All values below are calculated results, not measurements: density and elastic constant C12 of 12 crystals that contain lanthanum, obtained with PET-MAD-S 1.6 using UPET 0.3.1. Not all of these crystals are necessarily makeable. The calculations don't address that, and some exist only on paper.

```
crystal	density (g/cm³)	C12 (GPa)
LaCdHg2 (Heusler)	10.9	54.36
LaAlGaSb3 (P3m1)	4.8	18.83
LaH2 (fluorite)	5.1	32.35
LaSb (rock salt)	6.2	12.21
La2VMoN4 (P-6m2)	8.0	100.43
BaLaMg4 (F-43m)	3.3	18.76
BaLi4La (F-43m)	2.8	10.74
CaLa2Se4 (I-42d)	5.7	24.47
NaCaLaI6 (P312)	4.2	13.85
LaYCF (R-3m)	5.9	38.38
CaLaSn (P6_3/mmc)	5.4	30.70
La3PbC (Pm-3m)	7.5	35.98
```

- Sorting by density roughly sorts by elastic constant C12 as well, with a higher density usually meaning a higher elastic constant C12.
- Compare LaSb with LaH2: density 6.2 g/cm³ against 5.1 g/cm³, so LaSb has the higher density. Its elastic constant C12, 12.21 GPa, is still lower than the 32.35 GPa of LaH2.
- Density ranges from 2.8 g/cm³ for BaLi4La to 10.9 g/cm³ for LaCdHg2.